# Computed degree of spin polarisation near the Fermi level, Fermi velocity and lattice parameter a for crystals of space group P3m1 that contain rhodium

For 6 crystals of space group P3m1 that contain rhodium, the degree of spin polarisation near the Fermi level, Fermi velocity and lattice parameter a were calculated with PBEsol using GPAW, and the results are collected below.

```
crystal	degree of spin polarisation (%)	mean Fermi velocity (×10⁵ m/s)	a (Å)
Ni2AgRh	66.15	2.13	2.6513
AlCoRh	35.57	2.94	2.6967
Co2RhMo	18.80	3.11	2.6546
CoCuRhIr	16.22	3.31	2.6474
Co2RhRu	7.25	3.65	2.6181
Co2AgRh	24.08	3.75	2.6468
```

Across the table, a higher Fermi velocity generally occurs with a smaller lattice parameter a. Compared with Ni2AgRh, AlCoRh has a higher Fermi velocity (2.94 ×10⁵ m/s versus 2.13 ×10⁵ m/s) and yet a larger lattice parameter a (2.6967 Å versus 2.6513 Å). The lattice parameter a is largest for AlCoRh, at 2.6967 Å, and smallest for Co2RhRu, at 2.6181 Å.